### Calculated work function, mean nearest-neighbour distance and surface energy for films with (0001) faces

Here you find 15 films with (0001) faces, each with its work function, mean nearest-neighbour distance and surface energy. These numbers come from PBE calculations run in VASP 6.6.1.

```
crystal       crystal structure    film  work function (eV)  mean nearest-neighbour distance (Å)  surface energy (J/m²)
Al3Ni2(0001)              P-3m1   4.9 Å               4.433                               2.4447                    1.6
Ag3Au(0001)            P6_3/mmc   9.6 Å               4.558                               2.9194                    0.7
TiPd3(0001)            P6_3/mmc  11.3 Å               4.973                               2.6473                    1.5
Tc(0001)                    hcp  17.6 Å               4.644                               2.6192                    2.2
Tl(0001)                    hcp   8.3 Å               3.607                               3.4808                    0.3
Al(0001)               P6_3/mmc  11.7 Å               4.118                               2.8537                    0.8
Ti(0001)                    hcp  16.2 Å               4.405                               2.7955                    2.0
Fe4Co(0001)                R-3m   4.1 Å               3.770                               2.3023                    2.7
Fe2O3(0001)                R-3c   8.9 Å               3.903                               1.8773                    1.1
ScAu3(0001)            P6_3/mmc   7.2 Å               4.277                               2.8913                    1.0
Hf3Sb(0001)            P6_3/mmc  10.3 Å               4.079                               3.0189                    1.1
Re(0001)               P6_3/mmc  15.7 Å               5.051                               2.6918                    2.7
Zr(0001)                    hcp   5.2 Å               4.049                               2.9583                    1.5
CrW4(0001)                 R-3m   4.5 Å               3.863                               2.4796                    3.6
Te(0001)                 P3_121  11.9 Å               5.371                               3.1121                    0.3
```

Of all crystals here, Fe2O3(0001) comes out with the smallest mean nearest-neighbour distance, 1.8773 Å. At the other end is Tl(0001), with 3.4808 Å. On the whole, a larger mean nearest-neighbour distance tends to come with a lower surface energy. This does not hold for Re(0001) and Fe2O3(0001). The mean nearest-neighbour distance of Re(0001) is larger (2.6918 Å against 1.8773 Å), but its surface energy of 2.7 J/m² is higher than the 1.1 J/m² of Fe2O3(0001). Although Al3Ni2(0001) and CrW4(0001) are close in mean nearest-neighbour distance, at 2.4447 Å and 2.4796 Å, their surface energy is quite different (1.6 J/m² and 3.6 J/m²).